Each row is one of 9 crystals that contain yttrium. The columns give the volume per atom and band gap. These were calculated in the unnamed plane-wave code with PBE.

| crystal | structure | volume per atom (Å³) | band gap (eV) |
|---|---|---|---|
| LaYAl2O6 | P4/mmm | 10.66 | 3.14 |
| YAl3O6 | Cm | 11.33 | 3.88 |
| YScTaNbO8 | P2 | 12.47 | 3.72 |
| YSc2N3 | P-3m1 | 12.56 | 0.00 |
| YIn3N4 | Cmmm | 13.48 | 0.00 |
| GdYV2O8 | I-4m2 | 13.83 | 2.90 |
| YInN2 | P4/mmm | 14.04 | 0.00 |
| YGaIn2P4 | Pmm2 | 20.98 | 0.00 |
| YS | rock salt | 21.14 | 0.00 |

The volume per atom is largest for YS (21.14 Å³) and smallest for LaYAl2O6 (10.66 Å³). Crystals with a larger volume per atom mostly have a smaller band gap. GdYV2O8 is an exception. Its volume per atom is larger than that of YSc2N3 (13.83 Å³ against 12.56 Å³). But its band gap is larger: 2.90 eV against 0.00 eV. GdYV2O8 and YInN2 are close in volume per atom (13.83 Å³ and 14.04 Å³). They are far apart in band gap (2.90 eV and 0.00 eV).

Calculations like these cannot tell whether every crystal here can be made. Some are known only on paper.